## Calculated values: maximum zone-centre phonon frequency without LO shift, formation energy and minimum optical phonon frequency of crystals of space group R-3m

The following table gives calculated maximum zone-centre phonon frequency without LO shift, formation energy and minimum optical phonon frequency for 16 crystals of space group R-3m. The calculations used PET-OMAD-S as implemented in UPET.

\begin{tabular}{lrrr}
\hline
crystal & max. phonon at Γ, no LO shift (cm⁻¹) & formation energy (eV/atom) & min. optical phonon at Γ (cm⁻¹) \\
\hline
Ca4Ag2PbBi & 176.0 & -0.561 & 44 \\
GaHgSe2 & 176.5 & -0.290 & 65 \\
Zn4GaHgOs2 & 202.7 & 0.373 & 40 \\
AuPd4 & 220.3 & -0.014 & 47 \\
LiSbTe2 & 239.6 & -0.441 & 52 \\
Zn6As3P & 262.1 & 0.050 & -69 \\
CsScSe2 & 268.8 & -1.610 & 64 \\
TaAgP2 & 329.4 & -0.179 & 35 \\
MgHfP2 & 329.8 & -0.951 & 134 \\
K4CdP2 & 345.4 & -0.339 & 47 \\
SiPb3S8 & 369.4 & -0.145 & 37 \\
Zr3Hf4N7 & 566.3 & -1.964 & 67 \\
Sc6GaN7 & 657.5 & -1.820 & 84 \\
GaAlN2 & 665.5 & -0.767 & 198 \\
ZrTiC2 & 691.5 & -0.875 & 218 \\
ZnSiN2 & 733.0 & -0.524 & 94 \\
\hline
\end{tabular}

- Among the crystals listed, ZrTiC2 has the highest minimum optical phonon frequency, at 218 cm⁻¹, and Zn6As3P the lowest minimum optical phonon frequency, at -69 cm⁻¹.
- Crystals with a higher formation energy generally have a lower minimum optical phonon frequency.
- GaHgSe2 has a higher formation energy than Ca4Ag2PbBi (-0.290 eV/atom against -0.561 eV/atom), yet its minimum optical phonon frequency is higher, at 65 cm⁻¹ against 44 cm⁻¹.
- GaAlN2 is a further exception when compared with Zr3Hf4N7. Its formation energy is higher, -0.767 eV/atom versus -1.964 eV/atom, but its minimum optical phonon frequency is higher, 198 cm⁻¹ versus 67 cm⁻¹.
- The 3 crystals that contain zinc have a mean minimum optical phonon frequency of 22 cm⁻¹. For the others, the mean is 84 cm⁻¹.

Imaginary phonon frequencies are listed as negative values in the table. Their presence shows that the structure is not stable in this form.